Table of formation energy, band gap, elastic constant C13 and elastic constant C44 for crystals of four elements

For 12 crystals of four elements, the formation energy, band gap, elastic constant C13 and elastic constant C44 given here come from LDA calculations run in SIESTA.

\begin{tabular}{lrrrrr}
\hline
crystal & structure & formation energy (eV/atom) & band gap (eV) & C13 (GPa) & C44 (GPa) \\
\hline
BaSrW2O8 & I-4 & -3.06 & 4.34 & 54 & 32.0 \\
MgCu2SiS4 & I-42m & -0.83 & 1.90 & 75 & 40.1 \\
Zr2BrN2Cl & R3m & -2.29 & 1.50 & 19 & 10.9 \\
Ca4SbPO & I4mm & -1.91 & 1.01 & 32 & 36.8 \\
Mg2Cd2TeSe3 & P3m1 & -0.80 & 0.96 & 36 & 12.2 \\
AlCd2AgTe4 & I-42m & -0.26 & 0.95 & 45 & 21.8 \\
MgZnPI & P3m1 & -0.51 & 0.91 & 16 & 3.5 \\
AlSiPS & P3m1 & -0.57 & 0.63 & 13 & 8.3 \\
AlAgHg2Te4 & I-42m & -0.19 & 0.24 & 47 & 21.7 \\
Sr2TiIrO6 & P4/mmm & -2.94 & 0.00 & 130 & 88.2 \\
LiAgGeN2 & P-4m2 & -0.10 & 0.00 & 78 & 38.4 \\
LiAgSnN2 & P-4m2 & 0.01 & 0.00 & 64 & 29.0 \\
\hline
\end{tabular}

The elastic constant C44 tends to follow the elastic constant C13: a higher elastic constant C13 usually comes with a higher elastic constant C44. Compare AlAgHg2Te4 with Ca4SbPO: the elastic constant C13 is 47 GPa against 32 GPa, while the elastic constant C44 is 21.7 GPa against 36.8 GPa, so the elastic constant C44 of AlAgHg2Te4 is lower despite its higher elastic constant C13.

Sr2TiIrO6 has the highest elastic constant C13 in the table (130 GPa), and AlSiPS has the lowest elastic constant C13 (13 GPa). For the 3 crystals that contain phosphorus, the mean elastic constant C13 comes to 20 GPa, while the other crystals give 61 GPa.